Exercise: comparing work function, density of states near the Fermi level and surface energy across films that contain copper

In this exercise we look at 8 films that contain copper. For each one, the work function, density of states near the Fermi level and surface energy were calculated with PBEsol, using GPAW.

```
crystal         crystal structure    film  work function (eV)  DOS within 0.2 eV of the Fermi level (states/eV per atom)  surface energy (J/m²)
CoCuGe2(100)               Pmn2_1   5.2 Å                 4.4                                                      0.518                   1.54
NiCu(001)                    C2/m   7.7 Å                 4.5                                                      1.226                   2.38
Cu2Pt(001)                 P2_1/m  12.8 Å                 5.3                                                      0.450                   1.54
Al2Cu(100)                   C2/m  11.9 Å                 4.2                                                      0.319                   1.24
CoCuSi4(11-20)               R-3m   3.9 Å                 4.6                                                      0.392                   1.42
NiCu5(010)                   C2/m  15.1 Å                 4.5                                                      0.453                   1.95
Cu5Au2(100)                  C2/m   4.4 Å                 5.0                                                      0.351                   1.46
LaCu2Ge2(100)              I4/mmm   6.3 Å                 4.0                                                      0.557                   1.49
```

In most rows, the density of states near the Fermi level is higher when the surface energy is higher. This is a tendency rather than a strict rule. An exception appears with NiCu5(010) and LaCu2Ge2(100). Although NiCu5(010) has the higher surface energy (1.95 J/m² against 1.49 J/m²), its density of states near the Fermi level of 0.453 states/eV per atom is lower than the 0.557 states/eV per atom of LaCu2Ge2(100). The highest density of states near the Fermi level in the table belongs to NiCu(001) (1.226 states/eV per atom). The lowest belongs to Al2Cu(100) (0.319 states/eV per atom).